Calculations with rev-vdW-DF2 in CP2K give the lattice parameter a, formation energy and density of 7 crystals of space group R3m that contain tellurium. The table collects the results. The column for mean atomic mass is taken from the formula alone, not from the calculations.

| crystal | a (Å) | formation energy (eV/atom) | mean atomic mass (u) | density (g/cm³) |
|---|---|---|---|---|
| Hg4SnTe4Se | 4.34 | -0.11 | 151.04 | 8.674 |
| SnPb2Sb2Te6 | 4.49 | -0.23 | 140.20 | 6.599 |
| InGeSbTe4 | 4.29 | -0.10 | 117.09 | 6.275 |
| Cd4SnTe4Se | 4.34 | -0.34 | 115.77 | 6.703 |
| GaBiTeSe2 | 4.10 | -0.30 | 112.85 | 6.676 |
| GeSb2Te2Se2 | 4.21 | -0.18 | 104.18 | 5.923 |
| Zn4SnTe4Se | 4.13 | -0.25 | 96.96 | 6.460 |

The mean atomic mass and the lattice parameter a tend to rise together. Where the mean atomic mass is higher, the lattice parameter a is mostly larger too. Hg4SnTe4Se is an exception. Its mean atomic mass is higher than that of SnPb2Sb2Te6 (151.04 u against 140.20 u). Yet its lattice parameter a, 4.34 Å, is smaller than that of SnPb2Sb2Te6, 4.49 Å. Consider the 4 crystals that contain tin. Their mean lattice parameter a is 4.33 Å. The remaining crystals average 4.20 Å. The lattice parameter a reaches its maximum for SnPb2Sb2Te6 and its minimum for GaBiTeSe2. The two values are 4.49 Å and 4.10 Å.